We calculated the effective electron mass and effective hole mass of 16 crystals of four elements with r2SCAN+rVV10 in VASP. The table gives the values. The geometries came from an earlier relaxation with r2SCAN+D3(BJ). Unlike the other columns, the mean atomic mass did not come from the calculations. It followed directly from the formula.

```
crystal      structure  electron mass (mₑ)  hole mass (mₑ)  mean atomic mass (u)
WMo3Se4S4         P3m1                0.59           0.943                 76.32
BiSb3Te2Se4         Cm                0.12           0.398                114.53
WMo3Te2S6         Imm2                0.51           2.850                 76.60
AlB3PN3           P3m1                0.39           0.251                 16.55
AlB4As2N3           Cm                0.54           0.473                 26.21
WMoTe2S2            Cm                0.54           1.338                 99.85
VReMo2S8          Imm2                0.73           0.828                 57.13
In6Te2Se3S          Cm                0.14           0.245                101.09
ZrHf3Se3S5          Pm                0.51           0.316                 85.33
AuSbP2Se6           C2                0.70           0.798                 85.45
BiSbTeSe2          R3m                0.15           0.305                123.26
WMoSe2S2            Cm                0.65           0.779                 83.64
CuSbP2Se6           C2                0.60           0.639                 72.11
Bi2As4Te8Se         Cm                0.09           0.205                121.16
GaB4As2N3           Cm                0.53           0.493                 30.48
InB4As2N3           Cm                0.47           0.525                 34.99
```

Across the table, the effective hole mass was generally larger for crystals whose effective electron mass was larger. Comparing CuSbP2Se6 with WMo3Te2S6 went against the tendency: the effective electron mass of CuSbP2Se6 was larger (0.60 mₑ against 0.51 mₑ), yet its effective hole mass was smaller (0.639 mₑ against 2.850 mₑ). The effective hole mass increased step by step along AlB4As2N3 0.473 mₑ, GaB4As2N3 0.493 mₑ, InB4As2N3 0.525 mₑ, where only one element changed, going down its group.